Crystals of space group P2/m, lattice parameter b, mean nearest-neighbour distance and density

We calculated lattice parameter b, mean nearest-neighbour distance and density for 15 crystals of space group P2/m with r2SCAN+rVV10, running the unnamed code. The values follow.

| crystal | b (Å) | mean nearest-neighbour distance (Å) | density (g/cm³) |
|---|---|---|---|
| Al2PBrCl2 | 3.75 | 2.2532 | 2.477 |
| Al2Si2TeS | 3.86 | 2.3876 | 3.060 |
| ZrPdS4 | 3.62 | 2.4512 | 4.385 |
| LaYGeI2 | 4.35 | 3.0600 | 5.264 |
| In4Se3S3 | 3.88 | 2.6161 | 5.412 |
| HfPdS4 | 3.59 | 2.4433 | 5.586 |
| Sb2TeSeS | 4.07 | 2.7930 | 5.722 |
| VSnSe4 | 3.57 | 2.5624 | 5.764 |
| As4Te4SeS | 3.93 | 2.7739 | 5.850 |
| Sb4Te4SeS | 4.18 | 2.9562 | 6.042 |
| ZrPtSe4 | 3.76 | 2.5747 | 7.092 |
| HfPtSe2S2 | 3.67 | 2.4838 | 7.361 |
| Bi4Te4SeS | 4.28 | 3.0329 | 7.459 |
| ZrTaTe4 | 3.82 | 2.8243 | 7.522 |
| TaPtSe4 | 3.64 | 2.5470 | 8.399 |

The largest lattice parameter b is that of LaYGeI2, at 4.35 Å, and the smallest is that of VSnSe4, at 3.57 Å. Broadly, mean nearest-neighbour distance rises with lattice parameter b.

Al2PBrCl2 and VSnSe4 go against this tendency. The lattice parameter b of Al2PBrCl2 is 3.75 Å and that of VSnSe4 is 3.57 Å, but the mean nearest-neighbour distance of Al2PBrCl2, 2.2532 Å, is smaller than that of VSnSe4, 2.5624 Å. The lattice parameter b rises at every step of As4Te4SeS 3.93 Å, Sb4Te4SeS 4.18 Å, Bi4Te4SeS 4.28 Å, where a single element is replaced by the next one down its group. Split by whether they contain tellurium, the crystals give mean lattice parameters b of 4.02 Å for the 6 that do and 3.76 Å for the others.